### Electronic permittivity, maximum zone-centre phonon frequency without LO shift and lattice parameter c across crystals with the wurtzite structure

Here we report the electronic permittivity, maximum zone-centre phonon frequency without LO shift and lattice parameter c for 11 crystals with the wurtzite structure, all calculated with r2SCAN using the unnamed code.

| crystal | electronic relative permittivity | max. phonon at Γ, no LO shift (cm⁻¹) | c (Å) |
|---|---|---|---|
| ZnSe | 6.3 | 213.5 | 6.57 |
| MgTe | 4.9 | 266.7 | 7.46 |
| MgSe | 4.2 | 294.8 | 6.81 |
| AlSb | 10.0 | 324.9 | 7.18 |
| ZnS | 5.4 | 339.4 | 6.25 |
| GaP | 9.2 | 375.0 | 6.34 |
| GaN | 5.4 | 696.6 | 5.18 |
| AlN | 4.2 | 739.1 | 4.98 |
| SiC | 6.6 | 846.5 | 5.05 |
| BeO | 2.9 | 897.0 | 4.37 |
| BN | 4.5 | 1144.8 | 4.21 |

As a rule, though not without exceptions, the maximum zone-centre phonon frequency without LO shift is lower where the lattice parameter c is larger. AlSb breaks the pattern relative to ZnSe. Its lattice parameter c is larger (7.18 Å against 6.57 Å), while its maximum zone-centre phonon frequency without LO shift is higher (324.9 cm⁻¹ against 213.5 cm⁻¹).